Computed ionisation energy, electron affinity and band gap of films with (10-10) faces that contain arsenic

For 6 films with (10-10) faces that contain arsenic we calculated the ionisation energy, electron affinity and band gap with PBE0@PBE in GPAW 26.7.0, and the table collects the results. Before any of this, the structures had already been relaxed with PBEsol.

| crystal | crystal structure | film | ionisation energy (eV) | electron affinity (eV) | band gap (eV) |
|---|---|---|---|---|---|
| Ga2SbAs(10-10) | – | 8 Å, As at the surface | 5.75 | 3.825 | 1.928 |
| Ga3AsP2(10-10) | – | 10 Å, As at the surface | 5.48 | 3.162 | 2.315 |
| GaAs(10-10) | wurtzite | 3.5 Å | 6.03 | 2.886 | 3.140 |
| K2Sn2SbAs(10-10) | – | 7 Å, Sb at the surface | 3.95 | 2.556 | 1.397 |
| KSnAs(10-10) | – | 7 Å, As at the surface | 3.81 | 2.271 | 1.535 |
| NaSrAs(10-10) | P-62m | 6.7 Å | 3.68 | 2.220 | 1.458 |

If you sort by electron affinity, the ionisation energy tends to climb along with it. It is a tendency, not a strict rule. Ga2SbAs(10-10) and GaAs(10-10) go against the trend. Ga2SbAs(10-10) has the larger electron affinity of the two (3.825 eV versus 2.886 eV), but its ionisation energy of 5.75 eV is lower than the 6.03 eV we get for GaAs(10-10).